## A table of lattice parameter a, Debye temperature and elastic constant C33 for crystals of space group P-31m that contain oxygen

Below you will find 9 crystals of space group P-31m that contain oxygen. Their lattice parameter a, Debye temperature and elastic constant C33 were calculated with PBEsol, and VASP was the program used.

```
crystal     a (Å)  elastic Debye temperature (K)  C33 (GPa)
SrSb2O6    5.3045                            404      102.8
LiGaPb2O6  5.3886                            400      202.8
SrNi2O6    4.8159                            420      129.3
NiAs2O6    4.8011                            615      224.7
BaW2O6     5.4077                            236       82.1
SrAs2O6    4.9021                            507      149.8
SrBi2O6    5.5806                            300       80.7
NiP2O6     4.4838                            845      277.2
SrPt2O6    5.2593                            302       93.1
```

The largest lattice parameter a belongs to SrBi2O6, at 5.5806 Å. At the other end sits NiP2O6, whose lattice parameter a of 4.4838 Å is the smallest in the table. Next, compare lattice parameter a and Debye temperature. In this table, a larger lattice parameter a usually goes along with a lower Debye temperature. Looking closely, SrSb2O6 and SrPt2O6 do not fit the pattern. The lattice parameter a is 5.3045 Å for SrSb2O6 and 5.2593 Å for SrPt2O6, while the Debye temperature is 404 K for SrSb2O6 and 302 K for SrPt2O6, so the Debye temperature of SrSb2O6 is higher. If we average separately, the 3 crystals that contain nickel reach a mean lattice parameter a of 4.7003 Å, and the rest reach 5.3071 Å.